Calculated transverse speed of sound, Grüneisen parameter and heat capacity at 300 K of crystals that contain tellurium

Calculations with PBEsol in VASP 6.6.1 supply the transverse speed of sound, Grüneisen parameter and heat capacity at 300 K of the 13 crystals that contain tellurium shown below.

| crystal | structure | transverse speed of sound (km/s) | Grüneisen parameter at 300 K | isobaric heat capacity at 300 K (J/(K·mol of atoms)) |
|---|---|---|---|---|
| MgZn2TeSe2 | P3m1 | 2.05 | 0.665 | 24 |
| Rb2HgSnTe4 | I-42m | 1.18 | 1.288 | 25 |
| MgZnTe2 | R3m | 1.86 | 0.642 | 24 |
| InBiTe2 | R-3m | 1.75 | 1.615 | 25 |
| Rb6Te2Se | Immm | 1.35 | 1.331 | 26 |
| LiAlTe2 | I-42d | 1.74 | 0.624 | 23 |
| MgCd2TeS2 | P3m1 | 1.86 | 0.423 | 23 |
| ZnGa2Te4 | I-4 | 1.94 | 0.678 | 24 |
| CaPb3Te4 | Pm-3m | 1.82 | 1.937 | 25 |
| Mg3HgTe4 | P-43m | 1.58 | 0.357 | 24 |
| K3LaY2Te6 | C2/m | 1.91 | 1.372 | 25 |
| Ba2TeS | P4/mmm | 2.08 | 2.076 | 25 |
| GeTe | R3m | 2.28 | 1.124 | 25 |

Comparison of the Grüneisen parameter with the transverse speed of sound reveals no consistent tendency in either direction. The highest transverse speed of sound in the table belongs to GeTe (2.28 km/s). The lowest is that of Rb2HgSnTe4 (1.18 km/s).